### Table of mean nearest-neighbour distance and Fermi velocity for crystals of three elements

The table lists the mean nearest-neighbour distance and Fermi velocity of 12 crystals of three elements. All values were calculated with LDA in VASP.

```
crystal            mean nearest-neighbour distance (Å)  mean Fermi velocity (×10⁵ m/s)
CdSiN2 (R-3m)                                   1.7866                            2.56
NbAlN2 (R-3m)                                   2.0551                            4.60
NiCu2Sn (P-6m2)                                 2.3800                            5.90
MgCdTe2 (P4/mmm)                                2.9541                            4.48
AlCuPt2 (I4/mmm)                                2.6156                            9.71
Hg2AsCl (R3m)                                   2.5928                            3.82
SrHfPt2 (Amm2)                                  2.7546                            4.63
HfTiN2 (R-3m)                                   2.1531                            6.74
Co2NiPt (Pmmm)                                  2.4043                            2.79
FeCoNi (Imm2)                                   2.3954                            2.06
SiGe2Pb (P2)                                    2.6248                            9.49
TiAlMo2 (Heusler)                               2.6771                            3.15
```

The Fermi velocity does not follow the mean nearest-neighbour distance in any clear way here. The mean nearest-neighbour distance is almost equal for NiCu2Sn (2.3800 Å) and Co2NiPt (2.4043 Å). The Fermi velocity is not. It is 5.90 ×10⁵ m/s for NiCu2Sn and 2.79 ×10⁵ m/s for Co2NiPt. The highest Fermi velocity belongs to AlCuPt2. The lowest Fermi velocity belongs to FeCoNi.